## Calculated shear modulus and elastic constant C44 of crystals that contain germanium

The table below lists the shear modulus and elastic constant C44 of 6 crystals that contain germanium, as calculated with PET-OMAD-S in UPET.

```
crystal           shear modulus (GPa)  C44 (GPa)
Si3Ge2Sn3 (R3m)                  29.6       26.1
Ge2PbC (P-6m2)                   37.6       28.5
GeSnS4 (I-4)                     10.0       17.9
Si14GeSn (P-42m)                 45.3       55.9
Ge6SnPb5 (P-4m2)                 14.2       19.8
GeSn (P3m1)                      22.9       19.8
```

The shear modulus is highest for Si14GeSn, at 45.3 GPa, and lowest for GeSnS4, at 10.0 GPa. A higher elastic constant C44 is, for the most part, accompanied by a higher shear modulus.